For 10 crystals of four elements, Poisson's ratio, transverse speed of sound, band gap and longitudinal speed of sound were calculated with LDA using the unnamed plane-wave code. The results are given below.

| crystal | structure | Poisson's ratio | transverse speed of sound (km/s) | band gap (eV) | longitudinal speed of sound (km/s) |
|---|---|---|---|---|---|
| Zn5CdS5O | P3m1 | 0.386 | 2.1 | 0.6 | 4.93 |
| GeSn3Se2S6 | C2/m | 0.244 | 2.4 | 0.2 | 4.16 |
| Sn2Pb2Se3S | I4/mmm | 0.269 | 2.1 | 0.0 | 3.77 |
| Ca2WMoO8 | I-4 | 0.345 | 2.4 | 3.6 | 5.00 |
| Ca2HfSnO6 | C2/m | 0.286 | 3.7 | 4.1 | 6.84 |
| Rb2TaNbO6 | P4/mmm | 0.236 | 4.4 | 1.5 | 7.41 |
| CaTi2PbO6 | P4/mmm | 0.273 | 4.1 | 1.9 | 7.40 |
| BaLaZr2O6 | Fm-3m | 0.355 | 3.0 | 0.0 | 6.28 |
| Ga3InCu4O8 | C2/m | 0.350 | 3.0 | 0.9 | 6.15 |
| Na2TaNbO6 | P4/mmm | 0.270 | 4.5 | 1.7 | 7.98 |

Crystals with a higher longitudinal speed of sound mostly have a higher transverse speed of sound as well. Compare Zn5CdS5O (longitudinal speed of sound 4.93 km/s, transverse speed of sound 2.1 km/s) with GeSn3Se2S6 (longitudinal speed of sound 4.16 km/s, transverse speed of sound 2.4 km/s). Here the crystal with the higher longitudinal speed of sound has the lower transverse speed of sound. For the subset of 3 crystals that contain sulfur, the average transverse speed of sound is 2.2 km/s. The complementary subset averages 3.6 km/s.